## Films that contain silicon, calculated minimum direct gap, electron affinity and ionisation energy

For 9 films that contain silicon we have calculated the minimum direct gap, electron affinity and ionisation energy with HSE06@PBE, and the runs were done in GPAW 26.7.0. The results are tabulated below. The geometries used here come from an earlier relaxation with PBEsol.

```
crystal	crystal structure	film	minimum direct gap (eV)	electron affinity (eV)	ionisation energy (eV)
Li2CdSiO4(100)	C2/m	4.8 Å	3.6	0.918	4.473
MgSiN2(110)	I-42d	9.8 Å	4.1	2.319	6.259
Si5Ge(11-20)	P3m1	7.8 Å, H-capped	1.9	3.238	5.090
Si2Ge(010)	Imma	11.7 Å, H-capped	1.5	3.320	4.774
Mg2SiSnO6(100)	–	10 Å, Sn at the surface	4.2	3.631	7.808
Si5Se2O8(001)	–	9 Å, Se at the surface	3.6	3.662	7.194
Si6As2N4O3(010)	–	8 Å, As at the surface	1.7	3.670	5.346
LaNbSi2O8(100)	I-4m2	10.3 Å	4.5	3.707	8.107
Al2SiGeO7(010)	Cm	3.9 Å	3.0	4.136	7.098
```

Where the ionisation energy is higher, the minimum direct gap is mostly larger as well, though not in every case. It does not hold for Si6As2N4O3(010) against Li2CdSiO4(100): ionisation energy 5.346 eV against 4.473 eV, but minimum direct gap 1.7 eV against 3.6 eV, so the minimum direct gap of Si6As2N4O3(010) is smaller. The largest minimum direct gap in the table belongs to LaNbSi2O8(100) (4.5 eV), and the smallest to Si2Ge(010) (1.5 eV).